### Minimum direct gap and electron affinity of films with (110) faces

Below are 9 films with (110) faces with their minimum direct gap and electron affinity, calculated with MS2 using VASP. The structures come from an earlier relaxation with r2SCAN.

```
crystal      crystal structure    film  minimum direct gap (eV)  electron affinity (eV)
NbBiO4(110)             Cmc2_1  11.3 Å                     2.93                     3.7
SnS2(110)                I-42d  13.6 Å                     1.95                     4.8
InN(110)           zinc blende  10.6 Å                     0.49                     4.8
InSb(110)          zinc blende   4.6 Å                     1.38                     3.8
HfSnS4(110)               Imma  10.4 Å                     1.43                     5.0
MgO(110)           zinc blende  21.2 Å                     3.44                     2.4
Ta2O5(110)                C2/c   9.1 Å                     3.24                     3.5
YAsO4(110)            I4_1/amd   5.0 Å                     4.03                     3.7
HgTe(110)          zinc blende   6.9 Å                     0.81                     4.2
```

- The electron affinity is largest for HfSnS4(110) (5.0 eV) and smallest for MgO(110) (2.4 eV).
- On the whole, the minimum direct gap drops as the electron affinity rises, though not in every case.
- SnS2(110) and InSb(110) go against this. SnS2(110) has the larger electron affinity (4.8 eV against 3.8 eV), yet its minimum direct gap is larger (1.95 eV against 1.38 eV).
- In the table, 4 crystals contain oxygen. Their mean electron affinity is 3.3 eV, compared with 4.5 eV for the rest.